The band gaps listed here for 9 crystals of space group Cm are calculated values. We obtained them with r2SCAN in VASP. The crystal structures were relaxed beforehand with a different method, PBE. The mean atomic mass is included for reference. It follows from the formula and involves no calculation of the crystal.

```
crystal       band gap (eV)  mean atomic mass (u)
Pd3Pt5Si4Ge4            0.0                106.09
Ge13Sn                  0.0                 75.92
Hf2TaVC2                0.0                102.15
NiAgAuPd                0.0                117.49
ScSb3Te3Se3             0.8                102.99
AlIn2As2P               0.9                 72.91
MgZn4CdO6               1.1                 41.19
Al2GaP3                 2.0                 36.10
ZrSi2SnO8               4.1                 32.84
```

The band gap and the mean atomic mass mostly move in opposite directions: a larger band gap usually comes with a lower mean atomic mass. Compare ScSb3Te3Se3 with Ge13Sn. Although ScSb3Te3Se3 has the larger band gap (0.8 eV, against 0.0 eV), its mean atomic mass of 102.99 u is higher than the 75.92 u of Ge13Sn.